For 7 crystals of space group P-6m2 that contain sulfur, the mean nearest-neighbour distance, density of states near the Fermi level and formation energy below were calculated with PBEsol in GPAW 26.7.0. The mean atomic mass needs no calculation of the crystal. The formula gives it.

<table>
<tr><th>crystal</th><th>mean nearest-neighbour distance (Å)</th><th>DOS within 0.2 eV of the Fermi level (states/eV per atom)</th><th>formation energy (eV/atom)</th><th>mean atomic mass (u)</th></tr>
<tr><td>Cu4TeSeS2</td><td>2.4914</td><td>0.680</td><td>-0.05</td><td>66</td></tr>
<tr><td>TlBiS2</td><td>2.8087</td><td>0.267</td><td>-0.11</td><td>119</td></tr>
<tr><td>BaNa4CS</td><td>2.7315</td><td>0.319</td><td>0.15</td><td>39</td></tr>
<tr><td>Na6SiS</td><td>2.9105</td><td>0.268</td><td>-0.27</td><td>25</td></tr>
<tr><td>NiSbTe2S2</td><td>2.6061</td><td>0.526</td><td>0.01</td><td>83</td></tr>
<tr><td>Na6GeS</td><td>2.9278</td><td>0.274</td><td>-0.34</td><td>30</td></tr>
<tr><td>CoSbTe2S2</td><td>2.6812</td><td>0.562</td><td>0.00</td><td>83</td></tr>
</table>

Where the density of states near the Fermi level is higher, the mean nearest-neighbour distance tends to be smaller. Na6GeS breaks this tendency: its density of states near the Fermi level is higher than that of TlBiS2 (0.274 states/eV per atom against 0.267 states/eV per atom), yet its mean nearest-neighbour distance is larger (2.9278 Å against 2.8087 Å).